## Results for films that contain gallium: mean nearest-neighbour distance and surface energy

For 9 films that contain gallium, the mean nearest-neighbour distance and surface energy were calculated with PET-MAD-S 1.6, using UPET 0.3.1. The results are given in the table below.

| crystal | crystal structure | film | mean nearest-neighbour distance (Å) | surface energy (J/m²) |
|---|---|---|---|---|
| GaInN2(11-20) | P3m1 | 10.1 Å | 1.9594 | 1.385 |
| Al2Ga2SbAs3(11-20) | R3m | 4.1 Å | 2.4291 | 0.571 |
| GaCu2BS4(100) | I-4 | 10.2 Å | 2.0322 | 1.077 |
| GaIn2SbAs2(100) | Imm2 | 8.8 Å | 2.5452 | 0.539 |
| Cr2GaC(11-20) | P6_3/mmc | 7.1 Å | 2.0673 | 2.604 |
| Al2GaIn2As5(11-20) | R3m | 6.2 Å | 2.4948 | 0.706 |
| BaGa2As2(010) | P2_1/c | 19.7 Å | 2.6091 | 0.768 |
| AlGa4P5(100) | I-4m2 | 7.7 Å | 2.3330 | 0.897 |
| Al2GaAsP2(010) | Imm2 | 17.8 Å | 2.3696 | 1.026 |

Crystals with a larger mean nearest-neighbour distance tend to have a lower surface energy. One exception concerns BaGa2As2(010) and Al2Ga2SbAs3(11-20). The mean nearest-neighbour distance is larger for BaGa2As2(010) (2.6091 Å) than for Al2Ga2SbAs3(11-20) (2.4291 Å), while the surface energy of BaGa2As2(010), at 0.768 J/m², is higher than that of Al2Ga2SbAs3(11-20), at 0.571 J/m². The 5 crystals that contain arsenic have a mean surface energy of 0.722 J/m², while the others have a mean of 1.491 J/m².